All 6 crystals with the rock-salt structure in the table were calculated in the unnamed plane-wave code with revPBE, and the Poisson's ratio, longitudinal speed of sound and Debye temperature given are the resulting values.

```
crystal  Poisson's ratio  longitudinal speed of sound (km/s)  elastic Debye temperature (K)
TaN               0.3541                               5.556                            399
InN               0.2484                               5.790                            468
CrN               0.2639                               7.672                            688
ZrN               0.2506                               7.806                            645
VN                0.2796                               9.159                            813
TiN               0.2217                               9.819                            907
```

The Debye temperature ranges from 399 K for TaN up to 907 K for TiN. There is a general tendency here: where the longitudinal speed of sound is higher, the Debye temperature is usually higher as well. One exception is ZrN against CrN: ZrN has the higher longitudinal speed of sound (7.806 km/s against 7.672 km/s), yet its Debye temperature is lower, at 645 K compared with 688 K.